For 9 crystals with the rock-salt structure that contain selenium I ran r2SCAN calculations in VASP. The table shows the resulting lattice parameter a and density. The mean atomic mass in the table is taken from the formula and is not a calculation result.

\begin{tabular}{lrrr}
\hline
crystal & mean atomic mass (u) & a (Å) & density (g/cm³) \\
\hline
PbSe & 143 & 6.17 & 8.1 \\
WSe & 131 & 5.65 & 9.7 \\
LuSe & 127 & 5.62 & 9.5 \\
LaSe & 109 & 6.10 & 6.4 \\
SnSe & 99 & 6.00 & 6.0 \\
CdSe & 96 & 5.69 & 6.9 \\
ZnSe & 72 & 5.32 & 6.4 \\
CaSe & 60 & 5.94 & 3.8 \\
MgSe & 52 & 5.46 & 4.2 \\
\hline
\end{tabular}

In general, the density and the mean atomic mass go up together here. Where the density is higher, the mean atomic mass tends to be higher too. I'd point to CdSe and LaSe as one exception. The density is 6.9 g/cm³ for CdSe and 6.4 g/cm³ for LaSe, while the mean atomic mass is 96 u for CdSe and 109 u for LaSe, so the mean atomic mass of CdSe is lower despite its higher density. LaSe has heavier atoms than CdSe, yet it is less dense. The reason is that each atom in LaSe occupies 28.4 Å³, while in CdSe it occupies 23.1 Å³. I get the highest density for WSe, 9.7 g/cm³, and the lowest density for CaSe, 3.8 g/cm³.